The elastic constant C11 and lattice parameter a of 15 crystals of the CsCl type were computed with MACE 0.3.16, using MACE-MPA-0, and are shown in the following table.

```
crystal	C11 (GPa)	a (Å)
NbCu	103.1	3.123
NiGe	133.8	2.974
CaY	34.2	4.176
MnPt	174.5	3.115
InSn	38.9	3.796
FePd	97.2	3.062
InAg	44.8	3.490
TiPt	93.5	3.183
LiZr	68.2	3.351
TiNi	146.7	3.017
InAu	70.5	3.486
LiPb	42.4	3.575
TiZn	131.6	3.139
TiAu	123.0	3.270
InCu	75.3	3.288
```

Of the crystals in the table, MnPt has the highest elastic constant C11 (174.5 GPa) and CaY the lowest (34.2 GPa). If one sorts the crystals by lattice parameter a, the elastic constant C11 mostly moves the other way: a larger lattice parameter a tends to come with a lower elastic constant C11.

Compare TiZn with FePd. The lattice parameter a of TiZn is larger (3.139 Å against 3.062 Å), while its elastic constant C11 is higher (131.6 GPa against 97.2 GPa), contrary to the tendency. With a lattice parameter a of 3.123 Å for NbCu and 3.115 Å for MnPt, the two are almost equal in lattice parameter a. Their elastic constant C11, however, differs clearly: 103.1 GPa against 174.5 GPa.